**Crystals of space group C2/m and their band gap and effective electron mass**

For 9 crystals of space group C2/m, the band gap and effective electron mass were obtained from LDA calculations carried out with SIESTA, and the results are collected in the following table. The underlying structures are those obtained from an earlier relaxation with PBEsol. Unlike the other columns, the mean atomic mass is determined by the formula alone and was not calculated.

| crystal | mean atomic mass (u) | band gap (eV) | electron mass (mₑ) |
|---|---|---|---|
| Li3Al2GaO6 | 20 | 5.1 | 0.54 |
| NaLiS2 | 24 | 1.2 | 0.52 |
| Mg3Zn2O5 | 28 | 2.6 | 0.29 |
| Al2Ga2GeO8 | 30 | 2.9 | 0.34 |
| Li2GaInO4 | 33 | 2.8 | 0.36 |
| Sc4InN5 | 36 | 0.6 | 0.40 |
| GaInO3 | 47 | 1.5 | 0.20 |
| RbKTa2O6 | 58 | 3.5 | 2.70 |
| Rb2GeSe3 | 80 | 1.3 | 0.86 |

The band gap is largest for Li3Al2GaO6, with 5.1 eV, and smallest for Sc4InN5, with 0.6 eV. Knowing the mean atomic mass of a crystal in the table gives little indication of its band gap. Those 6 crystals in the table that contain oxygen average 3.1 eV in band gap, while the others average 1.0 eV.